Set: 7 crystals of space group P-3m1. Quantities: maximum zone-centre phonon frequency without LO shift, density and mean nearest-neighbour distance. Source: MACE-MPA-0 calculations in MACE.

```
crystal,"max. phonon at Γ, no LO shift (cm⁻¹)",density (g/cm³),mean nearest-neighbour distance (Å)
Co2PtSi6,382,6.3,2.31
YbGdAl2O6,700,6.5,1.95
CuPtS2,238,8.4,2.51
Zn2Cd4Se3S3,243,6.1,2.73
K2BaS2,191,2.8,3.12
NiPtS2,232,8.8,2.45
Ba3CaRu2S9,361,4.3,2.60
```

The density spans from 2.8 g/cm³ for K2BaS2 to 8.8 g/cm³ for NiPtS2. In most cases, where the mean nearest-neighbour distance is larger, the density is lower. CuPtS2 goes against this. Its mean nearest-neighbour distance is larger than that of Co2PtSi6 (2.51 Å against 2.31 Å). Yet its density is higher (8.4 g/cm³ against 6.3 g/cm³). Split the table by whether the crystals contain platinum. The 3 that do have a mean density of 7.8 g/cm³. The others have 4.9 g/cm³.